Ionisation energy, electron affinity and minimum direct gap for a set of films with (110) faces

Here we look at 11 films with (110) faces. Their ionisation energy, electron affinity and minimum direct gap were calculated in CP2K with LDA, and the table below shows the results. All calculations start from structures that were relaxed with PBE in a previous step.

```
crystal        crystal structure                    film  ionisation energy (eV)  electron affinity (eV)  minimum direct gap (eV)
LaOF(110)           half-Heusler                   6.1 Å                    4.73                   1.234                      3.6
In2SbP(110)                    –  8 Å, Sb at the surface                    4.45                   3.912                      0.5
GaAs(110)            zinc blende                  14.2 Å                    4.95                   4.341                      0.6
YN(110)                rock salt                   3.5 Å                    3.10                   2.204                      0.9
K2NaCl3(110)              I4/mmm                   9.3 Å                    6.45                   1.888                      4.6
BAs(110)             zinc blende                  10.2 Å                    5.32                   4.843                      1.6
Na4H3F(110)               P4/mmm                  12.0 Å                    4.61                   1.096                      3.5
CsRbGeF6(110)              F-43m                   6.4 Å                    8.29                   2.416                      5.9
Y2Si2O7(110)                C2/m                   5.4 Å                    6.43                   2.968                      3.5
ZnO(110)             zinc blende                   9.8 Å                    6.41                   5.305                      1.1
SiGeO4(110)               C222_1                  10.2 Å                    8.73                   4.899                      3.9
```

Crystals with a higher ionisation energy tend to have a larger minimum direct gap as well. Contrary to this tendency, ZnO(110) has a higher ionisation energy than LaOF(110) (6.41 eV against 4.73 eV), while its minimum direct gap is smaller (1.1 eV against 3.6 eV). Compare also GaAs(110) with Na4H3F(110). Although GaAs(110) has the higher ionisation energy, 4.95 eV as opposed to 4.61 eV, the minimum direct gap of GaAs(110) is smaller: 0.6 eV against 3.5 eV for Na4H3F(110). As for the minimum direct gap, the two ends of the range are marked by CsRbGeF6(110) with 5.9 eV and by In2SbP(110) with 0.5 eV. Averaged over the 3 crystals that contain fluorine, the minimum direct gap comes to 4.3 eV, compared with 2.1 eV for the rest of the table. Compare Y2Si2O7(110) and ZnO(110): their ionisation energy is almost the same (6.43 eV and 6.41 eV), but their minimum direct gap clearly differs, 3.5 eV against 1.1 eV.